## Crystals that contain antimony compared by elastic constant C44, elastic constant C33 and Young's modulus

We calculated the elastic constant C44, elastic constant C33 and Young's modulus for 8 crystals that contain antimony with PET-OMAD-S in UPET 0.3.1, and the results are listed below.

```
crystal       structure  C44 (GPa)  C33 (GPa)  Young's modulus (GPa)
Li7SbO6              R3      69.17        165                  148.3
Ga4SbAs3           P3m1      28.05        127                   83.1
Al4In3Sb4As3        R3m      21.43         99                   64.5
Mg4AlSb            R-3m      24.43         76                   62.3
InBSb2             P3m1      23.70        132                   57.6
In8Sb4AsP3         P3m1      18.30         99                   55.7
Ba2Sb            I4/mmm      11.27         60                   36.3
Ca2SbCl            P3m1       3.82         50                   23.2
```

Of all the crystals in the table, Li7SbO6 has the highest Young's modulus, 148.3 GPa, and Ca2SbCl has the lowest, 23.2 GPa. There is a tendency here: a higher elastic constant C44 usually goes along with a higher Young's modulus. Here is one case that does not fit: the elastic constant C44 is 24.43 GPa for Mg4AlSb and 21.43 GPa for Al4In3Sb4As3, while the Young's modulus is 62.3 GPa for Mg4AlSb and 64.5 GPa for Al4In3Sb4As3, so Mg4AlSb has the lower Young's modulus of the two.